The table below lists the Poisson's ratio, mean nearest-neighbour distance and shear modulus of 11 crystals of four elements, calculated with PET-OMAD-S+D3(BJ) in UPET. Unlike the other columns, the mean atomic mass is not calculated but is determined by the formula alone.

| crystal | Poisson's ratio | mean nearest-neighbour distance (Å) | shear modulus (GPa) | mean atomic mass (u) |
|---|---|---|---|---|
| ScAl2GaN4 (R3m) | 0.21 | 2.07 | 167 | 28.1 |
| Y2Al3GaN6 (P3m1) | 0.25 | 2.13 | 125 | 34.4 |
| LuScV2O8 (I-4m2) | 0.34 | 1.78 | 55 | 37.5 |
| Mg4AsBr4Cl (P-6) | 0.38 | 2.56 | 9 | 52.7 |
| InAgW2O8 (P2) | 0.36 | 1.90 | 44 | 59.9 |
| Ga4In2AsP5 (Cm) | 0.29 | 2.38 | 36 | 61.5 |
| AlInAsP (Pmm2) | 0.31 | 2.43 | 31 | 61.9 |
| InAs3Se3S3 (R3m) | 0.28 | 2.58 | 27 | 67.3 |
| Mo4TeSe4S3 (Cm) | 0.24 | 2.46 | 45 | 77.0 |
| Ga4In4As7P (Pm) | 0.30 | 2.46 | 30 | 80.8 |
| In6SbAs4P (Pm) | 0.32 | 2.59 | 24 | 95.1 |

- Crystals with a larger mean nearest-neighbour distance tend to have a lower shear modulus, although the relation is not strict.
- ScAl2GaN4 departs from this tendency: its mean nearest-neighbour distance is larger than that of LuScV2O8 (2.07 Å against 1.78 Å), yet its shear modulus is higher (167 GPa against 55 GPa).
- The same irregularity appears for Y2Al3GaN6 relative to InAgW2O8. Here Y2Al3GaN6 has the larger mean nearest-neighbour distance of the two, with 2.13 Å against 1.90 Å, and yet its shear modulus is higher, amounting to 125 GPa as against 44 GPa for InAgW2O8.
- The highest shear modulus in the table belongs to ScAl2GaN4, at 167 GPa, while the lowest is that of Mg4AsBr4Cl, at 9 GPa.

Calculations of this kind do not establish whether all of these crystals can be synthesised, and some of them exist only on paper.